Crystals that contain antimony: mean nearest-neighbour distance and median optical transition energy

Calculated values of mean nearest-neighbour distance and median optical transition energy are given for 10 crystals that contain antimony. The calculations used rev-vdW-DF2 in VASP.

```
crystal      structure  mean nearest-neighbour distance (Å)  median optical transition energy (eV)
Bi3SbTe4Se2         Pm                               3.0419                                    1.9
SbAs3Te4Se2         Pm                               2.8374                                    1.6
Sc3SbTe4Se2         Pm                               2.8053                                    2.7
Ga3SbTe4Se2         Pm                               2.6512                                    2.2
SiSbTe3            R-3                               2.6176                                    2.2
Sb2S3             Pnma                               2.5536                                    3.0
SiSbTe2S            P1                               2.4525                                    2.5
Si2Sb2Te3S3         P1                               2.4037                                    2.7
Si2Sb2TeS5          P1                               2.3170                                    3.3
SiSbS3             R-3                               2.2869                                    3.6
```

On the whole, the mean nearest-neighbour distance falls as the median optical transition energy rises. For Sc3SbTe4Se2 and SiSbTe3 the order is different: Sc3SbTe4Se2 has the higher median optical transition energy (2.7 eV versus 2.2 eV), while its mean nearest-neighbour distance (2.8053 Å) is larger than that of SiSbTe3 (2.6176 Å). Of the entries, 5 contain sulfur. Their mean median optical transition energy is 3.0 eV, compared with 2.1 eV for the others.